This table presents the maximum zone-centre phonon frequency without LO shift and minimum optical phonon frequency of 11 crystals of space group R3m. The values were computed with PBEsol using the unnamed code.

```
crystal      max. phonon at Γ, no LO shift (cm⁻¹)  min. optical phonon at Γ (cm⁻¹)
Si2GeN4                                       931                              218
ZrSi2N4                                       918                              135
HfGeN2                                        655                              129
Ta2GaC                                        678                              111
B5SbAsP3                                      782                               93
ZrHf3Mo8                                      341                               86
CaB3C3                                       1227                               86
InBSbN                                        891                               80
Ga4In3Sb7                                     208                               22
Mg2Hg2TeSe3                                   302                               18
Hg5TeSeS3                                     268                               15
```

Among the crystals in the table, Si2GeN4 has the highest minimum optical phonon frequency, at 218 cm⁻¹, while Hg5TeSeS3 has the lowest, at 15 cm⁻¹. A higher minimum optical phonon frequency is usually accompanied by a higher maximum zone-centre phonon frequency without LO shift in this table.

Not every pair follows the trend. HfGeN2, whose minimum optical phonon frequency is higher than that of CaB3C3 (129 cm⁻¹ versus 86 cm⁻¹), has a maximum zone-centre phonon frequency without LO shift of 655 cm⁻¹, which is lower than the 1227 cm⁻¹ found for CaB3C3. Ta2GaC and InBSbN also run against the tendency: the minimum optical phonon frequency is higher for Ta2GaC, at 111 cm⁻¹ compared with 80 cm⁻¹, while the maximum zone-centre phonon frequency without LO shift of Ta2GaC, 678 cm⁻¹, is lower than that of InBSbN, 891 cm⁻¹. Averaged over the 4 crystals that contain nitrogen, the minimum optical phonon frequency is 140 cm⁻¹. For the remaining crystals the average is 62 cm⁻¹.